### Results for crystals of space group P-6m2 that contain carbon: Poisson's ratio, elastic constant C13 and volume per atom

The table lists the Poisson's ratio, elastic constant C13 and volume per atom of 11 crystals of space group P-6m2 that contain carbon, calculated with MACE-MPA-0 in MACE 0.3.16. No calculation is needed for the mean atomic mass, which follows from the formula.

```
crystal    Poisson's ratio  mean atomic mass (u)  C13 (GPa)  volume per atom (Å³)
HfTiWC              0.3552                105.55     107.96                  15.0
Nb2MoCN2            0.3531                 53.63     211.88                  10.9
TiNb4C2N3           0.3503                 48.55     207.17                  11.1
Nb3CN2              0.3396                 53.12     211.08                  11.2
Nb4MoC2N3           0.3378                 53.36     262.09                  10.9
Nb2WCN2             0.3369                 68.28     212.57                  10.7
NbCrC2              0.3358                 42.23     233.56                  10.0
Li6SeC              0.3059                 16.58       7.85                  13.0
ZrHfCN              0.2617                 73.93     108.11                  12.5
HfTiCN              0.2587                 63.09     118.94                  11.1
Mn4AlGaC2           0.2231                 42.56      68.84                  10.9
```

The extremes of elastic constant C13 are 262.09 GPa for Nb4MoC2N3 and 7.85 GPa for Li6SeC. Crystals with a higher elastic constant C13 mostly have a smaller volume per atom. Nb3CN2 departs from the tendency relative to Mn4AlGaC2: a higher elastic constant C13 (211.08 GPa against 68.84 GPa) with a larger volume per atom (11.2 Å³ against 10.9 Å³). Likewise, Nb4MoC2N3 and Nb2WCN2 do not follow the tendency: although the elastic constant C13 of Nb4MoC2N3 (262.09 GPa) is higher than that of Nb2WCN2 (212.57 GPa), the volume per atom of Nb4MoC2N3 (10.9 Å³) is larger than that of Nb2WCN2 (10.7 Å³).